The table lists the volume per atom, minimum direct gap and effective hole mass of 7 crystals that contain nitrogen, calculated with PBE in VASP.

| crystal | structure | volume per atom (Å³) | minimum direct gap (eV) | hole mass (mₑ) |
|---|---|---|---|---|
| Zn6TeCN2 | Pmn2_1 | 19.719 | 0.63 | 0.35 |
| Y3Al2InN6 | P3m1 | 15.409 | 1.19 | 0.48 |
| GeSnN2 | Ima2 | 14.363 | 1.54 | 0.64 |
| ScAlIn2N4 | Pm | 14.244 | 1.16 | 0.47 |
| ScAl3In4N8 | Cm | 13.671 | 0.98 | 0.50 |
| YSc2GaN4 | P4mm | 12.233 | 0.49 | 0.36 |
| Al2BN3 | Immm | 7.525 | 3.45 | 0.59 |

Of the crystals in the table, GeSnN2 has the largest effective hole mass, 0.64 mₑ, and Zn6TeCN2 the smallest effective hole mass, 0.35 mₑ. On the whole, a larger effective hole mass goes with a larger minimum direct gap. The tendency does not hold for GeSnN2 and Al2BN3. Although GeSnN2 has a larger effective hole mass (0.64 mₑ, compared with 0.59 mₑ), its minimum direct gap is smaller: 1.54 eV against 3.45 eV.